# Mean nearest-neighbour distance, band gap and density of crystals of space group I-4

We calculated the mean nearest-neighbour distance, band gap and density of 7 crystals of space group I-4 with TM in VASP, and the results are listed below.

| crystal | mean nearest-neighbour distance (Å) | band gap (eV) | density (g/cm³) |
|---|---|---|---|
| AlCd2CuSe4 | 2.460 | 0.7 | 5.327 |
| Al4SeC2S | 2.072 | 1.5 | 3.225 |
| BaSrAgSbO6 | 2.143 | 0.9 | 6.522 |
| LaLuNb2S8 | 2.388 | 1.1 | 4.531 |
| MgHgPb2As4 | 2.638 | 0.0 | 6.665 |
| SiSnPb2Sb4 | 2.884 | 0.0 | 8.060 |
| Ga2CuAgSe4 | 2.438 | 0.5 | 5.672 |

On the whole, crystals with a larger band gap have a smaller mean nearest-neighbour distance, though not every pair follows this. Not all crystals follow this pattern. The band gap is larger for AlCd2CuSe4 (0.7 eV) than for Ga2CuAgSe4 (0.5 eV), whereas the mean nearest-neighbour distance of AlCd2CuSe4 (2.460 Å) is larger than that of Ga2CuAgSe4 (2.438 Å). These results do not show whether each crystal can be made. Some of them exist only on paper so far.